# Computed band gaps across crystals of space group Amm2

So far, 7 crystals of space group Amm2 have been calculated with PBE+D2 in Quantum ESPRESSO, and their band gaps are listed in the table. These results rest on structures relaxed earlier with PBE. The column of mean atomic masses follows from each formula and needs no calculation.

```
crystal   mean atomic mass (u)  band gap (eV)
In4SbP3                     84            0.0
GeSnO3                      48            1.1
VSi                         40            0.0
Al4AsN3                     28            0.0
KNbO3                       36            2.2
Al4AsP3                     34            1.4
Al4Sb3As                    69            0.4
```

As far as this table goes, knowing the mean atomic mass says little about the band gap. Calculations with PBE+D2 tend to give band gaps below the measured ones.